The table lists ionisation energy and band gap for 7 single layers, calculated with PBE+U in VASP 6.6.1. These calculations use structures relaxed earlier with PBEsol.

| crystal | ionisation energy (eV) | band gap (eV) |
|---|---|---|
| ZnCdBr4 | 7.01 | 3.49 |
| CoBrCl | 6.48 | 2.55 |
| FeBrCl | 6.49 | 2.45 |
| ZnCdI4 | 6.11 | 2.25 |
| ZnCdCl4 | 7.79 | 4.30 |
| MoS3 | 6.12 | 0.57 |
| ZnCdF4 | 9.05 | 4.36 |

The band gap is largest for ZnCdF4, at 4.36 eV, and smallest for MoS3, at 0.57 eV. As a rule, where the band gap is larger, the ionisation energy is higher too. Exceptions exist, among them CoBrCl and FeBrCl. The band gap of CoBrCl is larger (2.55 eV versus 2.45 eV), while its ionisation energy is lower (6.48 eV versus 6.49 eV). The 4 crystals that contain cadmium have a mean band gap of 3.60 eV, the rest 1.86 eV.